The band gaps given here for 10 crystals that contain potassium are computed values. They come from PBE calculations carried out with Elk. Before these calculations, all structures had been relaxed with PBEsol. The mean atomic mass is given for reference. It is obtained from the formula, not from the calculations.

| crystal | structure | band gap (eV) | mean atomic mass (u) |
|---|---|---|---|
| KNbO3 | R3m | 2.185 | 36.0 |
| KLaF4 | P-6m2 | 4.600 | 42.3 |
| KYF4 | R-3m | 7.372 | 34.0 |
| K3SbS4 | I-43m | 2.204 | 45.9 |
| K3Bi | Fm-3m | 0.308 | 81.6 |
| KBiO3 | cubic perovskite | 0.000 | 59.2 |
| RbK2AuO | P4/mmm | 0.242 | 75.3 |
| KNbO3 | cubic perovskite | 1.571 | 36.0 |
| K3AuO | Pm-3m | 0.487 | 66.1 |
| KLaTi2O6 | P4/mmm | 1.833 | 37.0 |

Crystals with a higher mean atomic mass tend to have a smaller band gap. The trend is not strict. The trend does not hold for K3SbS4 and KNbO3 (cubic perovskite). K3SbS4 has a higher mean atomic mass than KNbO3 (cubic perovskite) (45.9 u and 36.0 u). Its band gap of 2.204 eV is still larger than the 1.571 eV of KNbO3 (cubic perovskite).